## Calculated work function and density of states near the Fermi level for films with (10-10) faces

The table below lists the work function and density of states near the Fermi level of 13 films with (10-10) faces, as calculated with LDA in SIESTA. Before the present calculations, all structures were relaxed with PBEsol.

| crystal | crystal structure | film | work function (eV) | DOS within 0.2 eV of the Fermi level (states/eV per atom) |
|---|---|---|---|---|
| Pt2Si(10-10) | P-62m | 16.9 Å | 5.226 | 0.2 |
| NiPd(10-10) | R-3m | 5.4 Å | 4.981 | 1.8 |
| NiBi(10-10) | NiAs type | 3.6 Å | 4.608 | 1.4 |
| TaVC2(10-10) | R-3m | 5.3 Å | 4.265 | 0.5 |
| TiMoN2(10-10) | P-3m1 | 7.4 Å | 4.251 | 0.6 |
| Ti2NbN3(10-10) | P-3m1 | 5.2 Å | 4.048 | 0.6 |
| BaTl2(10-10) | P6_3/mmc | 18.2 Å | 3.906 | 0.7 |
| ZrN(10-10) | NiAs type | 11.0 Å | 3.836 | 0.4 |
| Ti3CN2(10-10) | P-3m1 | 7.8 Å | 3.821 | 0.4 |
| HfGaCo(10-10) | P-62m | 6.0 Å | 3.680 | 1.0 |
| Mg2PtSi(10-10) | P6_3/mmc | 11.1 Å | 3.480 | 0.3 |
| YGaPb(10-10) | P-62m | 19.9 Å | 3.371 | 0.6 |
| Zr3CN2(10-10) | P-3m1 | 5.6 Å | 3.274 | 0.5 |

Of the crystals listed, Pt2Si(10-10) has the largest work function, 5.226 eV, and Zr3CN2(10-10) the smallest, 3.274 eV. Sorting the crystals by work function gives no recognizable order in the density of states near the Fermi level.